Crystals that contain nickel: volume per atom, density of states near the Fermi level, Fermi velocity and formation energy

For 9 crystals that contain nickel we calculated the volume per atom, density of states near the Fermi level, Fermi velocity and formation energy with PBEsol, using GPAW. The results are collected in the table below.

\begin{tabular}{lrrrrr}
\hline
crystal & structure & volume per atom (Å³) & DOS within 0.2 eV of the Fermi level (states/eV per atom) & mean Fermi velocity (×10⁵ m/s) & formation energy (eV/atom) \\
\hline
CoNi2Cu & P2/m & 10.7 & 1.310 & 2.38 & 0.082 \\
CdNiTe2 & R-3m & 22.1 & 0.536 & 6.23 & -0.164 \\
AlNiCuAg & F-43m & 13.1 & 0.400 & 8.49 & -0.150 \\
NiWSi2 & P4/mmm & 12.6 & 0.465 & 4.78 & -0.204 \\
NiCuPt & P3m1 & 12.6 & 1.183 & 3.14 & -0.008 \\
CoNiPt2 & Cm & 13.0 & 1.169 & 2.85 & -0.053 \\
NiRu3 & Pmmm & 12.7 & 1.207 & 3.79 & 0.128 \\
NbNi & WC type & 14.1 & 0.835 & 4.03 & 0.059 \\
AlCoNiCu & I-4m2 & 11.3 & 1.206 & 1.83 & -0.201 \\
\hline
\end{tabular}

In general, the volume per atom tends to be larger where the Fermi velocity is higher. The comparison of NiWSi2 with CoNiPt2 runs counter to this trend. Although NiWSi2 has the higher Fermi velocity of the two (4.78 ×10⁵ m/s against 2.85 ×10⁵ m/s), its volume per atom is smaller (12.6 Å³ against 13.0 Å³). Separating the table into the 4 crystals that contain copper and the others gives mean volumes per atom of 11.9 Å³ and 14.9 Å³ respectively.